Computed formation energy and band gap of crystals of space group R-3c

This entry collects the formation energy and band gap of 19 crystals of space group R-3c. All values come from PBE calculations run in Quantum ESPRESSO.

```
crystal  formation energy (eV/atom)  band gap (eV)
La2O3                         -3.37          3.789
LuScO3                        -3.38          3.469
GaBiO3                        -1.41          2.404
GaF3                          -2.59          4.641
Ca4HfO6                       -3.03          3.788
CoF3                          -1.77          0.000
LaCrO3                        -2.80          1.562
Cs6I4O                        -1.51          1.893
LiBiSe3                       -0.24          0.000
Sr4PdO6                       -2.20          1.558
LuScS3                        -1.74          1.636
Zr3O                          -1.40          0.000
CdSiO3                        -1.81          2.443
AlCl3                         -1.39          3.151
Ni3C                           0.01          0.000
AlBO3                         -2.69          5.860
LuBO3                         -3.14          5.462
Rb3AgO2                       -0.88          1.751
Ni3B                          -0.11          0.000
```

The formation energy and the band gap largely move against each other, and a smaller band gap is found mostly among the crystals whose formation energy is higher. Compare AlCl3 with Sr4PdO6. The former has the higher formation energy, -1.39 eV/atom against -2.20 eV/atom, but its band gap is larger, 3.151 eV against 1.558 eV. The same pattern is broken again by Rb3AgO2 and CoF3. Here Rb3AgO2 shows the higher formation energy (-0.88 eV/atom, while CoF3 has -1.77 eV/atom), and still the band gap of Rb3AgO2, 1.751 eV, is larger than the 0.000 eV of CoF3. A near match in formation energy (-1.41 eV/atom for GaBiO3, -1.40 eV/atom for Zr3O) does not carry over to the band gap, which is 2.404 eV for GaBiO3 and 0.000 eV for Zr3O.